This table gathers calculated change in volume per atom and distance to the site's neighbours for 11 point defects in crystals that contain silicon. The calculations were done in UPET 0.3.1 with PET-OMAD-S+D3(BJ).

```
crystal	crystal structure	defect	change in volume (%)	mean distance to neighbours (Å)
PdPtRu2Si4	Pm	25% Zn	3.424	2.59
SiC	R3m	4.17% B	0.884	1.92
TiSiC2	P6_3mc	12.5% Sb	2.568	2.09
GeSiC2	P-6m2	N-doped, cell of 36 atoms	-1.690	1.80
Li2SiO3	Cmc2_1	Cd-doped, cell of 36 atoms	4.178	2.18
MgSiAs2	I-42d	Te-doped, cell of 32 atoms	1.602	2.69
Bi2SiO5	Cmc2_1	H-doped, cell of 32 atoms	0.715	1.51
SiGe7	Pmn2_1	Sb-doped, cell of 32 atoms	2.175	2.61
MoSiSn	P3_212	11.1% Al	-1.433	2.68
SiO2	rutile	Sn-doped, cell of 24 atoms	6.818	1.97
SiSnC2	P3m1	25% B	-1.869	1.98
```

Sorting by change in volume per atom leaves the distance to the site's neighbours without a clear pattern. Averaged over the 3 crystals that contain oxygen, the change in volume per atom is 3.904 %. For the rest it is 0.708 %.